All values below come from r2SCAN calculations in GPAW 26.7.0 and give the work function and density of states near the Fermi level of 12 single layers that contain selenium. A prior relaxation with PBE supplies the structures used here.

| crystal | work function (eV) | DOS within 0.2 eV of the Fermi level (states/eV per atom) |
|---|---|---|
| HfTaSe4 | 4.939 | 0.355 |
| VSe2 | 5.150 | 0.443 |
| Ga2Te2Se | 5.311 | 0.361 |
| TaWSe4 | 5.592 | 0.521 |
| Hf2VSe6 | 5.878 | 0.342 |
| ZrSnSe4 | 6.144 | 0.147 |
| Ta2PdSe2S4 | 5.548 | 0.126 |
| Nb3Se2S4 | 5.986 | 0.890 |
| TaNb2Se6 | 5.096 | 0.579 |
| ReWSe4 | 4.848 | 0.275 |
| Ta3Se2S4 | 5.831 | 0.748 |
| NbWSe4 | 5.692 | 0.545 |

In this set, densities of states near the Fermi level do not follow work functions in any clear way. Of the crystals listed, 3 contain sulfur. Their mean work function is 5.788 eV, that of the others 5.406 eV. Compare TaWSe4 and Ta2PdSe2S4. Their work functions nearly match at 5.592 eV and 5.548 eV, while their densities of states near the Fermi level stand clearly apart at 0.521 states/eV per atom and 0.126 states/eV per atom. At the top in work function stands ZrSnSe4 with 6.144 eV, at the bottom ReWSe4 with 4.848 eV.